For 11 point defects in crystals that contain scandium, the substitution energy and distance to the site's neighbours were calculated with HSE06 in the unnamed code and are given in the table.

```
crystal,crystal structure,defect,substitution energy (eV),mean distance to neighbours (Å)
Sc2BiP,P6_3/mmc,"As-doped, cell of 32 atoms",-1.3,2.8213
ScSiSe3,–,"Ge-doped, sheet, cell of 40 atoms",0.5,2.3506
Sc4Ge3,I-43d,"Si-doped, cell of 28 atoms",0.3,2.8497
ScInTe2,R3m,"As-doped, cell of 28 atoms",1.0,2.7449
ScPd6Sb,P4/mmm,"Ge-doped, cell of 32 atoms",0.3,2.7871
ScVO4,I4_1/amd,"S-doped, cell of 36 atoms",4.1,2.0444
Sc2O3,C2/m,"Se-doped, cell of 45 atoms",5.6,2.5093
Y4ScAs5,I4/m,"Ca-doped, cell of 40 atoms",0.9,2.9571
ScV2AgO7,C2,"Mo-doped, cell of 33 atoms",2.6,1.8163
Sc2C,CdI2 type,"Si-doped, cell of 27 atoms",1.9,2.5371
Sc6In2O,Fm-3m,"Si-doped, cell of 36 atoms",0.0,3.0616
```

The largest distance to the site's neighbours in the table is found for Si-doped Sc6In2O (3.0616 Å), the smallest for Mo-doped ScV2AgO7 (1.8163 Å). A tendency is seen for the substitution energy to be lower in crystals whose distance to the site's neighbours is larger. This does not hold for Ca-doped Y4ScAs5 and Ge-doped ScPd6Sb. The distance to the site's neighbours of Ca-doped Y4ScAs5 is larger, 2.9571 Å against 2.7871 Å, while its substitution energy is higher, 0.9 eV against 0.3 eV. Averaged over the 4 crystals that contain oxygen, the distance to the site's neighbours is 2.3579 Å. Over the other crystals it is 2.7211 Å.